The minimum direct gap, formation energy and mean nearest-neighbour distance of crystals of space group P2/m

We calculated the minimum direct gap, formation energy and mean nearest-neighbour distance for 9 crystals of space group P2/m with PBEsol in VASP. The results are given in the table.

```
crystal,minimum direct gap (eV),formation energy (eV/atom),mean nearest-neighbour distance (Å)
KSc2AgSe4,0.9,-1.2988,2.750
RbLaMg4As4,0.9,-0.8033,2.749
RbYMg4As4,0.8,-0.7613,2.714
BaCaMg4P4,1.2,-0.9466,2.676
Y2GaInN4,1.8,-0.8871,2.290
Al5InN6,3.5,-1.0380,2.038
Mg4GaCuO6,0.8,-2.2171,2.002
GeSn3O8,0.9,-1.7469,1.992
ZrGe3O8,1.4,-2.1604,1.917
```

The table showed a tendency for the formation energy to be higher in crystals whose mean nearest-neighbour distance was larger. This did not hold for KSc2AgSe4 and Y2GaInN4. Although the mean nearest-neighbour distance was larger for KSc2AgSe4 (2.750 Å) than for Y2GaInN4 (2.290 Å), the formation energy of KSc2AgSe4 (-1.2988 eV/atom) was lower than that of Y2GaInN4 (-0.8871 eV/atom). Taking only the 3 crystals that contain oxygen, we obtained a mean formation energy of -2.0415 eV/atom, compared with -0.9558 eV/atom for all others.